For 18 crystals that contain beryllium I calculated the minimum direct gap and effective hole mass with LDA, using GPAW 26.7.0, and collected the results below. All structures come from an earlier relaxation with PBEsol. Mean atomic mass is listed for reference. It follows from the formula.

```
crystal	structure	minimum direct gap (eV)	mean atomic mass (u)	hole mass (mₑ)
ZnBeHgTe3	P3m1	0.409	109.63	0.13
Zn2BeHgTe4	C2	0.872	106.35	0.18
ZnBeCdTe3	P3m1	1.051	94.93	0.24
BeCd2PbSe4	Pmm2	1.004	94.61	0.41
Be3CdTe4	Cm	1.748	81.23	0.35
ZnBeCd2Se4	Pmm2	0.958	76.89	0.21
BeCdSeS	P3m1	0.865	58.11	0.32
Be3Cd3SeS5	P3m1	1.473	50.29	0.54
BeSe	zinc blende	4.185	43.99	0.34
Zn3BeS4	P3m1	2.474	41.67	0.48
Zn2Be2SeS3	P3m1	2.775	40.49	0.48
ZnBe3Se2S2	P3m1	3.144	39.31	0.49
ZnBeS2	P3m1	3.072	34.63	0.54
ZnBeS2	P-4m2	3.182	34.63	0.42
Be3CdF8	C2/m	5.101	24.29	2.95
BeS	zinc blende	5.628	20.54	0.45
LiBeP	P4/nmm	1.689	15.64	0.35
BeH2	P3_121	6.964	3.68	5.24
```

On the whole, effective hole mass goes down as mean atomic mass goes up: where the mean atomic mass is higher, the effective hole mass tends to be smaller. This does not hold for Be3Cd3SeS5 and LiBeP, though: the mean atomic mass of Be3Cd3SeS5 is higher (50.29 u compared with 15.64 u), yet its effective hole mass is larger than that of LiBeP (0.54 mₑ compared with 0.35 mₑ). The largest effective hole mass belongs to BeH2 (5.24 mₑ), the smallest to ZnBeHgTe3 (0.13 mₑ).